Listed here are 12 crystals that contain nickel with their density of states near the Fermi level, volume per atom and density, calculated with LDA in CP2K. The mean atomic mass follows directly from the formula and was not calculated.

| crystal | DOS within 0.2 eV of the Fermi level (states/eV per atom) | volume per atom (Å³) | density (g/cm³) | mean atomic mass (u) |
|---|---|---|---|---|
| Mg3Ni4Si3 (Pm) | 0.261 | 13.7 | 4.751 | 39 |
| Zn3GaNi3Sb (Amm2) | 0.407 | 13.2 | 8.897 | 70 |
| Ni3Ge (Cu3Au type) | 0.562 | 10.6 | 9.750 | 62 |
| Zr2Ni (I4/mcm) | 0.977 | 17.1 | 7.820 | 80 |
| NaNiO2 (C2/m) | 0.354 | 9.3 | 5.086 | 28 |
| NiHg (CsCl type) | 0.583 | 14.4 | 14.974 | 130 |
| Al2Ni3Cu3 (Pmm2) | 0.469 | 11.0 | 7.913 | 53 |
| NiCu3 (I4/mmm) | 0.441 | 10.8 | 9.605 | 62 |
| ScNi2Si2 (I4/mmm) | 0.700 | 13.1 | 5.548 | 44 |
| NiSiH6 (P4/mmm) | 0.164 | 8.0 | 2.394 | 12 |
| TiCdNiTe4 (R3m) | 0.737 | 23.6 | 7.329 | 104 |
| Ni3Te4 (C2/m) | 0.568 | 19.5 | 8.369 | 98 |

The highest density of states near the Fermi level in the table is that of Zr2Ni, 0.977 states/eV per atom. The lowest is that of NiSiH6, 0.164 states/eV per atom. Where the mean atomic mass is higher, the density of states near the Fermi level is usually higher too. For Zn3GaNi3Sb and ScNi2Si2 the order is not as expected. Zn3GaNi3Sb has a higher mean atomic mass (70 u against 44 u) and a lower density of states near the Fermi level (0.407 states/eV per atom against 0.700 states/eV per atom). NiHg and Zr2Ni likewise depart from the trend. Of the two, NiHg has the higher mean atomic mass (130 u and 80 u). The density of states near the Fermi level of NiHg (0.583 states/eV per atom) is nonetheless lower than that of Zr2Ni (0.977 states/eV per atom). Crystals that contain silicon (3 of them) have a mean density of states near the Fermi level of 0.375 states/eV per atom, compared with 0.566 states/eV per atom for the others.

With LDA, calculated volumes are usually slightly too small, which makes the densities slightly too high.